For 9 crystals that contain oxygen, the table lists the birefringence, refractive index and minimum direct gap as computed with PBE. I ran all calculations in Quantum ESPRESSO 7.5. All structures were relaxed with LDA prior to the calculations reported here.

```
crystal  structure  birefringence, extraordinary less ordinary index  long-wavelength refractive index  minimum direct gap (eV)
HfO2      P4_2/mnm                                            0.1234                             2.128                      4.2
HfSiO4       I-4m2                                            0.0384                             1.946                      4.2
SiO2        P3_221                                            0.0107                             1.583                      6.3
TiO2         Fd-3m                                            0.0000                             1.781                      3.4
SrTiO3        P4mm                                           −0.0008                             2.487                      2.3
BaTiO3        P4mm                                           −0.0770                             2.520                      2.1
HfO2      P4_2/nmc                                           −0.0837                             2.224                      4.9
CaTiO3        P4mm                                           −0.1095                             2.352                      2.9
KNbO3         P4mm                                           −0.1333                             2.424                      2.5
```

A higher refractive index mostly goes along with a smaller minimum direct gap in this set. Compare HfO2 (P4_2/nmc) and TiO2. The refractive index of HfO2 (P4_2/nmc) is higher (2.224 against 1.781), but its minimum direct gap is larger (4.9 eV against 3.4 eV), contrary to the tendency. I find the highest refractive index for BaTiO3 and the lowest for SiO2, at 2.520 and 1.583 respectively.